Using tblite with GFN1-xTB, the Young's modulus and band gap were calculated for 13 crystals that contain boron. The table below shows what came out.

```
crystal      structure  Young's modulus (GPa)  band gap (eV)
FeB3N4           P-6m2                  120.5           0.00
B6PN5            P-6m2                  141.8           0.00
B3AsN2            C2/m                  194.6           0.00
BN                 R3m                  195.6           4.03
AlB3As2N2         P3m1                  210.8           0.00
GaB3P2N2          P3m1                  232.8           0.00
B4BiP3            Amm2                  250.3           0.68
B8SbAsP6          Amm2                  294.6           1.66
BAs        zinc blende                  304.2           1.25
BAs           wurtzite                  309.7           2.00
B3AsP2            Pmm2                  311.5           1.76
B3P2N             Imm2                  399.4           2.08
BN         zinc blende                  824.6           9.76
```

There is a tendency in the table: where the Young's modulus is higher, the band gap is usually larger as well. It is a tendency, not a strict law, so some crystals may not follow it. BAs (zinc blende) does not follow this pattern. Its Young's modulus of 304.2 GPa is higher than the 195.6 GPa of BN (R3m), yet its band gap, 1.25 eV, is smaller than that of BN (R3m) (4.03 eV). Looking only at the Young's modulus, we could hardly tell B3AsN2 (194.6 GPa) from BN (R3m) (195.6 GPa). Their band gap, however, is clearly different, with 0.00 eV for B3AsN2 and 4.03 eV for BN (R3m).